This memo covers 11 films that contain tin. For each one the table gives the electron affinity, ionisation energy and band gap, calculated with PBE in VASP.

| crystal | crystal structure | film | electron affinity (eV) | ionisation energy (eV) | band gap (eV) |
|---|---|---|---|---|---|
| GeSn(110) | zinc blende | 4.3 Å, H-capped | 3.553 | 4.9 | 1.39 |
| GeSnTeS(010) | Cm | 4.2 Å | 3.780 | 4.9 | 1.07 |
| Cs2SnCl6(100) | Fm-3m | 7.6 Å | 4.288 | 7.2 | 2.88 |
| MgSnAs2(11-20) | R3m | 8.7 Å | 4.519 | 5.1 | 0.56 |
| SrSnO3(100) | Pnma | 11.6 Å | 4.724 | 6.0 | 1.29 |
| Tl2SnCl6(111) | Fm-3m | 17.8 Å | 4.775 | 7.3 | 2.56 |
| Mg2SnO4(100) | Pbam | 13.0 Å | 4.826 | 6.5 | 1.65 |
| TiSnS4(110) | Imma | 5.1 Å | 5.174 | 6.1 | 0.88 |
| Cs2SnI6(111) | Fm-3m | 20.9 Å | 5.294 | 5.7 | 0.41 |
| SnO2(010) | – | 12 Å, O at the surface | 6.349 | 7.3 | 0.91 |
| GeSnO4(001) | I4_1/a | 10.9 Å | 6.740 | 7.8 | 1.06 |

The data show a positive link between ionisation energy and electron affinity, although some crystals may not follow it. An example against the trend: Cs2SnCl6(100) has a higher ionisation energy than Cs2SnI6(111), 7.2 eV compared with 5.7 eV, and still a smaller electron affinity, 4.288 eV compared with 5.294 eV. Tl2SnCl6(111) and TiSnS4(110) are a second exception: Tl2SnCl6(111) has the higher ionisation energy (7.3 eV against 6.1 eV), yet its electron affinity of 4.775 eV is smaller than the 5.174 eV of TiSnS4(110). Taking only the 4 crystals that contain oxygen, I get a mean electron affinity of 5.660 eV, compared with 4.483 eV for all other entries. I compared Cs2SnCl6(100) and SnO2(010): the ionisation energy is 7.2 eV for Cs2SnCl6(100) and 7.3 eV for SnO2(010), nearly equal, while the electron affinity is 4.288 eV for Cs2SnCl6(100) and 6.349 eV for SnO2(010). The electron affinity ranges from 3.553 eV for GeSn(110) to 6.740 eV for GeSnO4(001).